For 10 crystals of space group I-42d, Grüneisen parameter, elastic constant C44, linear thermal expansion coefficient at 300 K and heat capacity at 300 K were computed with VASP at the r2SCAN level and are collected below.

```
crystal,Grüneisen parameter at 300 K,C44 (GPa),linear thermal expansion at 300 K (×10⁻⁶/K),isobaric heat capacity at 300 K (J/(K·mol of atoms))
SiSe2,0.521,29,10.27,22
SiS2,0.512,37,8.98,20
GaCuSe2,1.050,44,8.97,24
Be2TeSe,0.895,60,7.37,20
BeSnSb2,0.709,42,5.99,22
BeSnAs2,0.734,57,5.83,22
Mg2TeSe,0.559,23,5.53,23
Mg2TeS,0.563,26,5.34,23
BeSnP2,0.688,67,4.94,20
Cd2TeSe,0.510,21,4.67,24
```

With 67 GPa, the elastic constant C44 of BeSnP2 is the highest in the set. At the other end, Cd2TeSe has 21 GPa. Crystals with a larger Grüneisen parameter tend to have a higher elastic constant C44 as well. This does not hold for GaCuSe2 and BeSnP2: GaCuSe2 has the larger Grüneisen parameter (1.050 against 0.688), but its elastic constant C44 is lower (44 GPa against 67 GPa). Mg2TeSe and SiS2 also deviate from this trend. Although Mg2TeSe has the larger Grüneisen parameter (0.559 against 0.512 for SiS2), its elastic constant C44 is lower, at 23 GPa compared with 37 GPa. Elastic constant C44 decreases monotonically along BeSnP2 67 GPa, BeSnAs2 57 GPa, BeSnSb2 42 GPa, where a single element moves down its group.